For 8 crystals of three elements, the density, mean nearest-neighbour distance and maximum atomic spin moment were calculated with revPBE in VASP 6.6.1. The results are given below.

| crystal | structure | density (g/cm³) | mean nearest-neighbour distance (Å) | max. spin moment of an atom (μB) |
|---|---|---|---|---|
| VFeC | P3m1 | 6.344 | 1.97 | 1.32 |
| VBe3O4 | Pm-3m | 3.847 | 1.97 | 2.38 |
| Mg3VO4 | Pm-3m | 3.922 | 2.15 | 2.50 |
| CoMoSi | half-Heusler | 7.052 | 2.41 | 0.47 |
| NiMoSi | half-Heusler | 6.819 | 2.44 | 1.20 |
| PdMoSi | half-Heusler | 7.284 | 2.57 | 1.63 |
| TiCo2Mo | Heusler | 7.939 | 2.61 | 1.44 |
| GaFe2Au | P4/mmm | 10.893 | 2.66 | 2.60 |

Crystals with a higher density tend to have a larger mean nearest-neighbour distance as well, though not without exception. One exception is VFeC compared with Mg3VO4. Its density of 6.344 g/cm³ exceeds the 3.922 g/cm³ of Mg3VO4, while its mean nearest-neighbour distance of 1.97 Å is smaller than the 2.15 Å of Mg3VO4.

Compared with measurement, revPBE usually gives slightly larger volumes and correspondingly slightly lower densities.